**Crystals that contain titanium: volume per atom, minimum optical phonon frequency and maximum zone-centre phonon frequency without LO shift**

This entry gives volume per atom, minimum optical phonon frequency and maximum zone-centre phonon frequency without LO shift for 12 crystals that contain titanium. The values come from SevenNet-l3i5 calculations in SevenNet.

| crystal | structure | volume per atom (Å³) | min. optical phonon at Γ (cm⁻¹) | max. phonon at Γ, no LO shift (cm⁻¹) |
|---|---|---|---|---|
| Lu2TiAlO6 | Fm-3m | 10.652 | −322.7 | 922 |
| NaScTi2O6 | P4/mmm | 11.376 | −274.3 | 858 |
| Ba2HfTiO6 | Fm-3m | 13.955 | 114.3 | 752 |
| Ti5AlSiC3 | R3m | 12.901 | 74.2 | 679 |
| Ti3NbO8 | Immm | 11.129 | 56.3 | 650 |
| LaTi2BiO6 | P4/mmm | 12.403 | −93.4 | 645 |
| HfTi3MoN5 | R3m | 10.241 | −131.0 | 576 |
| Hf2TiMoSi4 | Pm | 15.817 | 102.6 | 450 |
| TiPbN2 | P-6m2 | 14.672 | −354.4 | 429 |
| Ti4PtSi3 | Pm | 15.738 | 93.3 | 382 |
| TiAl | P-3m1 | 16.695 | 78.7 | 347 |
| TiMo | Cmmm | 16.096 | 108.0 | 225 |

- The largest volume per atom is that of TiAl, at 16.695 Å³. The smallest volume per atom is that of HfTi3MoN5, at 10.241 Å³.
- There is a tendency here. Crystals with a higher maximum zone-centre phonon frequency without LO shift usually have a smaller volume per atom.
- Compare Ba2HfTiO6 with HfTi3MoN5. Ba2HfTiO6 has the higher maximum zone-centre phonon frequency without LO shift (752 cm⁻¹ against 576 cm⁻¹), but its volume per atom is larger (13.955 Å³ against 10.241 Å³).
- Crystals that contain oxygen number 5. On average their volume per atom is 11.903 Å³. For the remaining crystals it is 14.594 Å³.

A negative value in this table stands for an imaginary phonon frequency. It means the structure is not stable in this form.